Below are the band gap, electron affinity and ionisation energy of 9 films that contain tin. None of these numbers comes from experiment. They were all calculated in SIESTA at the RPBE level. The structures used here were not relaxed with the same method. They had been relaxed with PBEsol first.

```json
[
  {"crystal": "Si3Sn(11-20)", "crystal structure": "R3m", "film": "4.0 Å, H-capped", "band gap (eV)": 2.2, "electron affinity (eV)": 2.817, "ionisation energy (eV)": 4.969},
  {"crystal": "HfSnO4(010)", "crystal structure": "P2_1/m", "film": "5.2 Å", "band gap (eV)": 1.9, "electron affinity (eV)": 3.776, "ionisation energy (eV)": 5.703},
  {"crystal": "Cs2SnBr6(111)", "crystal structure": "Fm-3m", "film": "6.2 Å", "band gap (eV)": 1.9, "electron affinity (eV)": 4.204, "ionisation energy (eV)": 6.079},
  {"crystal": "Si2Ge3Sn(100)", "crystal structure": "I-4m2", "film": "4.0 Å, H-capped", "band gap (eV)": 1.6, "electron affinity (eV)": 2.981, "ionisation energy (eV)": 4.560},
  {"crystal": "HfSnS4(100)", "crystal structure": "P2_1", "film": "12.4 Å", "band gap (eV)": 0.6, "electron affinity (eV)": 5.734, "ionisation energy (eV)": 6.335},
  {"crystal": "GeSn(0001)", "crystal structure": "R-3m", "film": "7.1 Å, H-capped", "band gap (eV)": 0.4, "electron affinity (eV)": 4.147, "ionisation energy (eV)": 4.511},
  {"crystal": "ZnSnN2(11-20)", "crystal structure": "P3m1", "film": "5.1 Å", "band gap (eV)": 0.3, "electron affinity (eV)": 4.674, "ionisation energy (eV)": 4.982},
  {"crystal": "Sn3N4(0001)", "crystal structure": "P6_3/m", "film": "6.9 Å", "band gap (eV)": 0.3, "electron affinity (eV)": 4.666, "ionisation energy (eV)": 4.942},
  {"crystal": "GeSn2N4(010)", "crystal structure": "P2_1/m", "film": "8.3 Å", "band gap (eV)": 0.2, "electron affinity (eV)": 5.220, "ionisation energy (eV)": 5.383}
]
```

The electron affinity and the band gap tend to move in opposite directions in this table. A crystal with a larger electron affinity will most often have a smaller band gap. A few may break the pattern. Here is a case that breaks the rule. HfSnS4(100) has an electron affinity of 5.734 eV, Sn3N4(0001) one of 4.666 eV. So the electron affinity is larger for HfSnS4(100). Its band gap is 0.6 eV, though, and that is larger than 0.3 eV for Sn3N4(0001).